**Calculated net spin moment per atom and degree of spin polarisation near the Fermi level for crystals that contain chromium**

Calculated values of net spin moment per atom and degree of spin polarisation near the Fermi level follow for 9 crystals that contain chromium. Method: PBEsol. Program: VASP 6.6.1. Unlike the other columns, mean atomic mass is not a calculated value. It is set by the formula.

| crystal | structure | mean atomic mass (u) | net moment per atom (μB) | degree of spin polarisation (%) |
|---|---|---|---|---|
| CrAu7 | Fm-3m | 178.85 | 0.549 | 20.33 |
| Cr3Te4 | C2/m | 95.20 | 1.384 | 34.84 |
| MnCrSb2 | Pnnm | 87.61 | 1.341 | 5.37 |
| MnCrAs2 | Pnnm | 64.19 | 1.172 | 4.69 |
| CrGe | zinc blende | 62.31 | 1.019 | 11.15 |
| HfNb2CrC4 | R3m | 58.04 | 0.197 | 24.02 |
| CrNi3 | P-6m2 | 57.02 | 0.178 | 13.44 |
| Cr2NiS4 | C2/m | 41.56 | 0.611 | 44.73 |
| MnCrB8 | C2/m | 19.34 | 0.052 | 31.28 |

Cr3Te4 has the largest net spin moment per atom in the table, at 1.384 μB. MnCrB8 has the smallest, at 0.052 μB. In most cases, a larger net spin moment per atom goes with a higher mean atomic mass. The trend fails for MnCrAs2 and CrAu7. Of the two, MnCrAs2 has the larger net spin moment per atom, at 1.172 μB against 0.549 μB. Yet its mean atomic mass of 64.19 u is lower than the 178.85 u of CrAu7. Compare also Cr2NiS4 with HfNb2CrC4. The net spin moment per atom is larger for Cr2NiS4 (0.611 μB) than for HfNb2CrC4 (0.197 μB). The mean atomic mass does not follow. It is lower for Cr2NiS4 (41.56 u) than for HfNb2CrC4 (58.04 u).